**Calculated volume per atom, maximum zone-centre phonon frequency without LO shift and minimum optical phonon frequency of crystals that contain chromium**

In this example we computed the volume per atom, maximum zone-centre phonon frequency without LO shift and minimum optical phonon frequency of 7 crystals that contain chromium. Every calculation used PET-OMat-S and was run in UPET 0.3.1.

<table>
<tr><th>crystal</th><th>volume per atom (Å³)</th><th>max. phonon at Γ, no LO shift (cm⁻¹)</th><th>min. optical phonon at Γ (cm⁻¹)</th></tr>
<tr><td>VCrBi2 (P-3m1)</td><td>23.06</td><td>215</td><td>92.56</td></tr>
<tr><td>ZrTiCr2Fe2 (Amm2)</td><td>13.68</td><td>346</td><td>99.84</td></tr>
<tr><td>CrFeTe2 (Imm2)</td><td>20.97</td><td>210</td><td>72.45</td></tr>
<tr><td>CrFeSb2 (P-3m1)</td><td>18.84</td><td>226</td><td>134.66</td></tr>
<tr><td>MnCrC2O6 (R-3)</td><td>10.61</td><td>1364</td><td>-210.50</td></tr>
<tr><td>ScCr2 (P6_3/mmc)</td><td>14.86</td><td>290</td><td>114.15</td></tr>
<tr><td>Li2Cr3SeO8 (R-3m)</td><td>10.82</td><td>588</td><td>167.31</td></tr>
</table>

Looking down the volume per atom column, we found the largest value for VCrBi2 (23.06 Å³) and the smallest for MnCrC2O6 (10.61 Å³). As a rule, a higher maximum zone-centre phonon frequency without LO shift went along with a smaller volume per atom in this table. The rule was a tendency, and it had exceptions. The trend breaks for VCrBi2 and CrFeTe2. Although the maximum zone-centre phonon frequency without LO shift of VCrBi2 is higher (215 cm⁻¹, compared with 210 cm⁻¹ for CrFeTe2), the volume per atom of VCrBi2 is larger (23.06 Å³, compared with 20.97 Å³). In the table above, a negative phonon frequency stood for an imaginary frequency. Such a value showed that the structure was not stable in this form. Calculations like these did not tell us whether all of these crystals can actually be made. Some of them exist only on paper.